Bulk modulus, Poisson's ratio and Grüneisen parameter across a set of crystals that contain nitrogen

The table below lists the bulk modulus, Poisson's ratio and Grüneisen parameter of 8 crystals that contain nitrogen, all calculated with PET-OMAD-S in UPET.

\begin{tabular}{lrrrr}
\hline
crystal & structure & bulk modulus (GPa) & Poisson's ratio & Grüneisen parameter at 300 K \\
\hline
Al4PN3 & P-43m & 157 & 0.30 & 0.25 \\
In4AsN3 & P-43m & 101 & 0.35 & 0.69 \\
Al2GaPN2 & Cm & 136 & 0.26 & 0.75 \\
InBPN & P3m1 & 131 & 0.29 & 0.75 \\
GaIn2N3 & I-4m2 & 144 & 0.31 & 0.83 \\
Ti2VCN2 & I4/mmm & 275 & 0.23 & 1.37 \\
Al2PN & R-3m & 158 & 0.35 & 1.99 \\
ScGaInN3 & P3m1 & 194 & 0.29 & 2.07 \\
\hline
\end{tabular}

The Grüneisen parameter is largest for ScGaInN3, at 2.07, and smallest for Al4PN3, at 0.25. Crystals with a higher bulk modulus mostly have a larger Grüneisen parameter as well, although this is a tendency rather than a strict rule. Al4PN3 and InBPN go against this. The bulk modulus is higher for Al4PN3 (157 GPa) than for InBPN (131 GPa), whereas the Grüneisen parameter of Al4PN3, 0.25, is smaller than that of InBPN, 0.75. Compare Al4PN3 and Al2PN. The bulk modulus hardly differs (157 GPa against 158 GPa), while the Grüneisen parameter differs clearly (0.25 against 1.99).